For 10 crystals that contain antimony, formation energy and Fermi velocity were calculated with r2SCAN in the unnamed code, and the table gives the results. Mean atomic mass needs no calculation and is derived from the formula.

| crystal | mean atomic mass (u) | formation energy (eV/atom) | mean Fermi velocity (×10⁵ m/s) |
|---|---|---|---|
| InAgAuSb (P3m1) | 135.4 | −0.10 | 9.574 |
| InAuPdSb (P3m1) | 135.0 | −0.35 | 8.940 |
| Ag2AuSb (P-3m1) | 133.6 | 0.13 | 10.262 |
| InSb (I-4m2) | 118.3 | −0.04 | 12.354 |
| AgPdSnSb (P3m1) | 113.7 | −0.21 | 8.605 |
| MoSb (WC type) | 108.9 | 0.24 | 5.607 |
| GaInSb2 (R-3m) | 107.0 | 0.02 | 9.113 |
| CoCuSbP (P3m1) | 68.8 | −0.04 | 5.330 |
| MgNiSb (half-Heusler) | 68.3 | −0.44 | 6.881 |
| BSbN2 (R3m) | 40.1 | 0.38 | 5.144 |

The Fermi velocity is highest for InSb and lowest for BSbN2. Crystals with a higher Fermi velocity mostly have a higher mean atomic mass as well.

The tendency fails for InSb and InAgAuSb: Fermi velocity 12.354 ×10⁵ m/s against 9.574 ×10⁵ m/s, mean atomic mass 118.3 u against 135.4 u. The crystal with the higher Fermi velocity, InSb, has the lower mean atomic mass. The tendency likewise fails for GaInSb2 against AgPdSnSb: a higher Fermi velocity (9.113 ×10⁵ m/s against 8.605 ×10⁵ m/s) goes with a lower mean atomic mass (107.0 u against 113.7 u). For the 4 crystals that contain indium, the Fermi velocity averages 9.995 ×10⁵ m/s. The remaining crystals average 6.972 ×10⁵ m/s.